Below are 7 films with (001) faces that contain oxygen. Their ionisation energy, band gap and electron affinity come from calculations with PBE, run in VASP. These results rest on structures relaxed with PBEsol, which is another method than the one used here.

| crystal | crystal structure | film | ionisation energy (eV) | band gap (eV) | electron affinity (eV) |
|---|---|---|---|---|---|
| SiO2(001) | rutile | 5.4 Å | 7.91 | 4.31 | 3.604 |
| Mg2ZnO3(001) | I4/mmm | 19.0 Å | 4.40 | 2.19 | 2.211 |
| ZrGeO4(001) | I4_1/a | 13.2 Å | 7.51 | 3.95 | 3.558 |
| HfO2(001) | I4_1/amd | 10.5 Å | 5.90 | 3.63 | 2.264 |
| LaNbO4(001) | I4_1/a | 5.7 Å | 6.76 | 4.20 | 2.555 |
| TiO2(001) | I4_1/amd | 9.6 Å | 6.18 | 1.46 | 4.721 |
| HfTiO4(001) | P2/c | 7.6 Å | 6.01 | 2.29 | 3.715 |

The band gap and the ionisation energy tend to move together. A crystal with a larger band gap usually has a higher ionisation energy as well. HfO2(001) and TiO2(001) go against this tendency. HfO2(001) has the larger band gap of the two (3.63 eV and 1.46 eV), but its ionisation energy of 5.90 eV is lower than that of TiO2(001), which is 6.18 eV. The largest band gap in this set belongs to SiO2(001), and the smallest band gap belongs to TiO2(001). Their values are 4.31 eV and 1.46 eV.